**Computed distance to the site's neighbours and substitution energy of phosphorus-doped crystals**

For 16 phosphorus-doped crystals I calculated the distance to the site's neighbours and substitution energy with SevenNet-0, running the calculations in SevenNet 0.13.0. The results are in the table that follows.

```
crystal	crystal structure	defect	mean distance to neighbours (Å)	substitution energy (eV)
ZrO2	P4_2/nmc	P-doped, cell of 24 atoms	2.5140	7.43
SrCa4O5	C2/m	P-doped, cell of 30 atoms	2.7035	6.52
IrO2	P4_2/mnm	P-doped, cell of 24 atoms	2.1646	3.40
Y2C2IBr	–	P-doped, sheet, cell of 24 atoms	2.6626	3.07
ZrN	rock salt	P-doped, cell of 32 atoms	2.4562	2.51
WMoC	I-4m2	P-doped, cell of 30 atoms	2.3300	1.36
VSi3C4	P3m1	P-doped, cell of 32 atoms	2.1923	1.28
KS	P-62m	P-doped, cell of 36 atoms	2.0148	1.17
AgBiTe2	R-3m	P-doped, cell of 28 atoms	2.7341	0.76
Zr2Ta5C7	R-3m	P-doped, cell of 42 atoms	2.4644	0.46
Si4GeC3	Pmm2	P-doped, cell of 32 atoms	2.2692	0.44
Si2PbC3	Imm2	P-doped, cell of 30 atoms	1.8482	0.15
ZrNbCN	P4/mmm	P-doped, +3.6% biaxial strain in the (001) plane, cell of 32 atoms	2.4945	-0.02
Si3Ge2	R-3m	P-doped, cell of 30 atoms	2.3918	-0.11
SiGe2Sn	P-4m2	P-doped, cell of 32 atoms	2.4760	-0.15
Si7Ge	R3m	P-doped, cell of 32 atoms	2.3591	-0.19
```

The largest distance to the site's neighbours in the table belongs to P-doped AgBiTe2, at 2.7341 Å, and the smallest to P-doped Si2PbC3, at 1.8482 Å. Knowing the substitution energy of a crystal in this table tells me little about its distance to the site's neighbours. I treat the defects as neutral and give their energies for exchange of atoms with the pure elements.